Density of states near the Fermi level, formation energy and mean nearest-neighbour distance of crystals that contain carbon

We ran vdW-DF-cx calculations in VASP for 6 crystals that contain carbon. The table shows the resulting density of states near the Fermi level, formation energy and mean nearest-neighbour distance. No calculation is needed for the mean atomic mass. The formula gives it. Whether all of these crystals can be made is not clear from these calculations. Some of them exist only on paper.

| crystal | DOS within 0.2 eV of the Fermi level (states/eV per atom) | mean atomic mass (u) | formation energy (eV/atom) | mean nearest-neighbour distance (Å) |
|---|---|---|---|---|
| Ta3WC4 (Pmmm) | 0.358 | 96.84 | -0.47 | 2.21 |
| Ta3VC4 (Pmmm) | 0.396 | 80.23 | -0.63 | 2.17 |
| Zr2Hf2CN3 (R-3m) | 0.294 | 74.18 | -1.78 | 2.26 |
| Hf2TiC3 (P-3m1) | 0.146 | 73.48 | -1.01 | 2.25 |
| Zr2Nb2CN3 (R-3m) | 0.357 | 52.79 | -1.38 | 2.23 |
| Zr2Ti2CN3 (R-3m) | 0.341 | 41.53 | -1.69 | 2.20 |

As a rule, a higher mean atomic mass comes with a higher formation energy. There may be exceptions. Take Zr2Hf2CN3 and Zr2Nb2CN3. The mean atomic mass of Zr2Hf2CN3 is higher (74.18 u vs. 52.79 u), but its formation energy is lower (-1.78 eV/atom vs. -1.38 eV/atom). This goes against the trend. Compare Zr2Hf2CN3 and Hf2TiC3. The mean atomic mass is nearly equal (74.18 u and 73.48 u). The formation energy, however, is -1.78 eV/atom and -1.01 eV/atom. Of all crystals in the table, Ta3WC4 has the highest formation energy (-0.47 eV/atom). Zr2Hf2CN3 has the lowest formation energy (-1.78 eV/atom).